## Point defects in crystals that contain tungsten, calculated distance to the site's neighbours, density of states near the Fermi level and change in volume per atom

The following values of distance to the site's neighbours, density of states near the Fermi level and change in volume per atom were calculated for 10 point defects in crystals that contain tungsten with r2SCAN, using the unnamed code.

```
crystal   crystal structure                                                               defect  mean distance to neighbours (Å)  DOS within 0.4 eV of the Fermi level (states/eV per atom)  change in volume (%)
WB3                    R-3m                                            P-doped, cell of 32 atoms                             1.88                                                      0.151                  2.63
IrWO4                I4_1md                                                               25% Sb                             2.15                                                      0.453                  3.31
Hf3W3C5                  Cm                                                                20% B                             2.26                                                      0.274                  2.07
HfNbW2C3                R3m                                           Zr-doped, cell of 28 atoms                             2.27                                                      0.247                  1.06
WN                 wurtzite                                           Sb-doped, cell of 36 atoms                             2.48                                                      0.491                  2.04
W2MoSi6                Fmmm                                           Nb-doped, cell of 27 atoms                             2.63                                                      0.155                  0.90
Ir3W               P6_3/mmc                                           Cu-doped, cell of 24 atoms                             2.72                                                      0.549                 -0.50
W                       bcc                                                             6.25% Nb                             2.76                                                      0.402                  0.68
NbW2Mo                 Pmmm                                                             12.5% Ta                             2.77                                                      0.434                  0.03
Nb3W                   Pmmm  Ta-doped, −0.8% biaxial strain in the (100) plane, cell of 32 atoms                             2.82                                                      0.974                 -0.01
```

Across the table, the change in volume per atom generally falls as the distance to the site's neighbours rises. The tendency does not hold for NbW2Mo with 12.5% Ta and Cu-doped Ir3W. Although NbW2Mo with 12.5% Ta has the larger distance to the site's neighbours, 2.77 Å compared with 2.72 Å, its change in volume per atom of 0.03 % is larger than the -0.50 % of Cu-doped Ir3W.